**Computed mean nearest-neighbour distance and maximum atomic spin moment for crystals of space group Imm2**

Here are mean nearest-neighbour distance and maximum atomic spin moment of 12 crystals of space group Imm2. Every number comes from a PBE calculation in the unnamed code.

```
crystal,mean nearest-neighbour distance (Å),max. spin moment of an atom (μB)
Eu2MnCrBi4,3.08,6.8
Eu2MnCrAs4,2.73,6.7
EuGd2O3,2.31,6.6
BaMnPbSb,3.08,3.8
Fe3Ni3P4Cl4,2.23,2.3
Co4NiRh2,2.47,1.8
BaCaRu2O6,2.10,1.1
SrRu2PbO6,2.11,1.0
TiVO4,1.91,0.8
HfTiTaO6,2.13,0.7
BaRu2SnO6,2.10,0.6
HfTiNbO6,2.13,0.4
```

Crystals with a larger mean nearest-neighbour distance tend to have a larger maximum atomic spin moment as well, though not without exceptions. HfTiTaO6 and BaCaRu2O6 do not fit the tendency. The mean nearest-neighbour distance of HfTiTaO6 is larger (2.13 Å against 2.10 Å), while its maximum atomic spin moment is smaller (0.7 μB against 1.1 μB).